The following table contains the formation energy, density and minimum direct gap of 8 crystals of four elements. None of the values are measured. They were obtained from calculations with PBEsol in VASP. Whether all of these crystals can be prepared is not something calculations of this kind can show. Some of them have so far been described only in theory.

| crystal | formation energy (eV/atom) | density (g/cm³) | minimum direct gap (eV) |
|---|---|---|---|
| Al4Ga2Sb5As (Cm) | −0.14 | 4.60 | 0.5 |
| Zn2Cd4Se3S3 (P3m1) | −0.60 | 5.15 | 0.6 |
| Zn3Bi2S2Cl8 (C2/m) | −0.89 | 4.54 | 2.8 |
| Li2Ga2TeS3 (C2) | −0.91 | 3.60 | 2.5 |
| NaYCo4O8 (F-43m) | −1.59 | 5.46 | 0.9 |
| Sr2SeSO2 (R3m) | −1.76 | 4.14 | 0.5 |
| BaSnP2O8 (C2/m) | −2.47 | 4.34 | 4.0 |
| LaYSc2O6 (R32) | −3.59 | 5.41 | 3.9 |

The values of density span the interval between Li2Ga2TeS3, at 3.60 g/cm³, and NaYCo4O8, at 5.46 g/cm³. No clear connection between the minimum direct gap and the density can be seen among these crystals.